Calculated maximum shift of a host atom and outward shift of the neighbours for 7 point defects in crystals that contain arsenic are tabulated here. Method: PBEsol+D3(BJ), program: GPAW.

| crystal | crystal structure | defect | max. shift of a host atom (Å) | mean outward shift of neighbours (Å) |
|---|---|---|---|---|
| Al3BAs2P2 | P3m1 | Al-on-As antisite (next to 1 Al and 3 B), cell of 32 atoms | 0.1 | 0.069 |
| Ga2AsP | R3m | Ga-on-As antisite, cell of 28 atoms | 0.1 | −0.019 |
| Ga5InAs4P2 | Pm | As vacancy (site 1 of 4), cell of 23 atoms | 0.8 | −0.229 |
| Ga5As4P | Cm | As vacancy (site 1 of 4), cell of 29 atoms | 0.8 | −0.288 |
| AlIn2As3 | P3m1 | As vacancy (next to 1 Al and 3 In), cell of 23 atoms | 0.4 | −0.324 |
| Ga6As5P | P3m1 | As vacancy (site 5 of 5), cell of 35 atoms | 0.6 | −0.412 |
| Si3As4 | P-43m | As vacancy, cell of 27 atoms | 1.4 | −0.515 |

In most cases a larger outward shift of the neighbours comes with a smaller maximum shift of a host atom. Not every pair follows this. For the As vacancy in Ga5InAs4P2 the outward shift of the neighbours is −0.229 Å, for the As vacancy in AlIn2As3 it is −0.324 Å, yet the maximum shift of a host atom of the As vacancy in Ga5InAs4P2, at 0.8 Å, is larger than the 0.4 Å of the As vacancy in AlIn2As3.